Listed below are the work function and density of states near the Fermi level of 8 films that contain copper. All values were calculated with rev-vdW-DF2 in CP2K 2026.2. Before the calculations, each structure was relaxed with PBEsol.

| crystal | crystal structure | film | work function (eV) | DOS within 0.2 eV of the Fermi level (states/eV per atom) |
|---|---|---|---|---|
| BaCu2As2(100) | I4/mmm | 10.5 Å | 4.1 | 0.5 |
| ZrCuSi2(100) | P4/nmm | 5.5 Å | 4.4 | 0.5 |
| CuAg2Sn(010) | P2_1/m | 6.9 Å | 4.6 | 0.3 |
| Cu2GeTe3(100) | Imm2 | 6.4 Å | 5.0 | 0.7 |
| TiAl2Cu(110) | P4/mmm | 4.0 Å | 4.2 | 0.9 |
| CuAuSn2(010) | Pnnm | 7.3 Å | 4.4 | 0.5 |
| CuAu3(110) | P4/mmm | 4.1 Å | 5.5 | 0.4 |
| CuO(101) | P4_2/mmc | 10.1 Å | 5.7 | 0.6 |

No clear relation between density of states near the Fermi level and work function appears in these data. In the table, the highest density of states near the Fermi level belongs to TiAl2Cu(110) (0.9 states/eV per atom) and the lowest density of states near the Fermi level to CuAg2Sn(010) (0.3 states/eV per atom).